**Maximum gap near the Fermi level and maximum atomic spin moment across point defects in crystals that contain oxygen**

For 11 point defects in crystals that contain oxygen, the maximum gap near the Fermi level and maximum atomic spin moment were calculated with PBEsol. The calculations were run in Quantum ESPRESSO 7.5, and the results are collected in the table below.

```
crystal     crystal structure                                      defect  max. gap near the Fermi level (eV)  max. spin moment of an atom (μB)
LiNbO3                    R-3                  Zr-doped, cell of 40 atoms                               3.881                             0.070
Sc2AlGaO6                  R3                  Ca-doped, cell of 40 atoms                               4.611                             0.087
RbAuO                  I4/mmm                                       25% F                               0.825                             0.143
In2Si2O7                 C2/m                  Sb-doped, cell of 33 atoms                               1.706                             0.159
NaNO3                    R-3c                                    12.5% Ge                               3.012                             0.168
Mg2ZnO3                 P-6m2                  Au-doped, cell of 48 atoms                               0.671                             0.336
Ba2SrTi3O9               Amm2                                     5.56% N                               0.963                             0.530
MoO3                        –                             12.5% Ta, sheet                               1.283                             0.556
Al2O3                    C2/m  Al vacancy (4-fold site), cell of 29 atoms                               4.361                             0.606
Zr2HfTiO8                C222                Zr vacancy, cell of 35 atoms                               1.913                             0.706
NaCrO2                   R-3m                   S-doped, cell of 28 atoms                               1.157                             2.413
```

The maximum gap near the Fermi level does not follow the maximum atomic spin moment in any evident way.